Table of density, mean nearest-neighbour distance and formation energy: crystals of two elements

This table holds calculated density, mean nearest-neighbour distance and formation energy for 11 crystals of two elements. The calculations were done in VASP at the mBEEF level.

```
crystal	structure	density (g/cm³)	mean nearest-neighbour distance (Å)	formation energy (eV/atom)
LiN3	C2/m	1.853	1.43	-0.190
Mo2P3	P-6m2	6.184	2.31	-0.493
Ti3Ru	Cmcm	6.575	2.63	-0.403
Mn2B	I4/mcm	7.954	2.10	-0.087
VMo	CsCl type	8.619	2.64	-0.159
CoNi	CsCl type	8.817	2.43	0.033
VRu	CsCl type	9.549	2.58	-0.315
Hf6Ta	I4/mmm	14.272	3.05	0.131
VRe	CsCl type	14.538	2.60	-0.440
AgAu	Pmmn	14.732	2.85	-0.055
AgPt	Pmmn	15.884	2.74	0.002
```

If one sorts the crystals by density, the mean nearest-neighbour distance mostly increases along with it: a higher density tends to come with a larger mean nearest-neighbour distance. One exception is CoNi. Its density is higher than that of Ti3Ru (8.817 g/cm³ against 6.575 g/cm³), and still its mean nearest-neighbour distance, at 2.43 Å, is smaller than that of Ti3Ru, at 2.63 Å. The density ranges from 1.853 g/cm³ for LiN3 to 15.884 g/cm³ for AgPt.